Change in volume per atom, density of states near the Fermi level and distance to the site's neighbours for a set of bismuth-doped crystals

The table lists 9 bismuth-doped crystals. For each one it gives the change in volume per atom, density of states near the Fermi level and distance to the site's neighbours. All values were calculated with PBEsol in GPAW 26.7.0.

```
crystal	crystal structure	defect	change in volume (%)	DOS within 0.4 eV of the Fermi level (states/eV per atom)	mean distance to neighbours (Å)
GeSn	P3m1	Bi-doped, cell of 24 atoms	1.5	0.18	2.887
Ag3Au3Sn2	P-6m2	Bi-doped, cell of 24 atoms	1.5	0.28	3.040
Ag2F	CdI2 type	Bi-doped, cell of 27 atoms	3.1	0.17	2.516
Si2Ge3Sn2C	R3m	Bi-doped, cell of 32 atoms	2.4	0.17	2.703
SrAlSi	P-6m2	Bi-doped, cell of 24 atoms	2.5	0.42	2.694
Si4GeC	P3m1	Bi-doped, −2% biaxial strain in the (0001) plane, cell of 24 atoms	2.0	0.23	2.606
Nb2AsC	P6_3/mmc	Bi-doped, cell of 32 atoms	1.9	0.37	2.798
Zr3Tl	Pm-3n	Bi-doped, cell of 32 atoms	0.3	1.05	3.126
GePb	P3m1	Bi-doped, cell of 24 atoms	-0.3	0.45	3.557
```

- At the top for change in volume per atom stands Bi-doped Ag2F, with 3.1 %. At the bottom stands Bi-doped GePb, with −0.3 %.
- There is a clear trend. A larger change in volume per atom tends to come with a smaller distance to the site's neighbours. A few crystals may break it.
- The tendency does not hold for Bi-doped Si2Ge3Sn2C and Bi-doped Si4GeC. With 2.4 % against 2.0 %, Bi-doped Si2Ge3Sn2C has the larger change in volume per atom, but with 2.703 Å against 2.606 Å, its distance to the site's neighbours is larger.
- Group the crystals by whether they contain silicon. The 3 that do have a mean change in volume per atom of 2.3 %. The others have 1.3 %.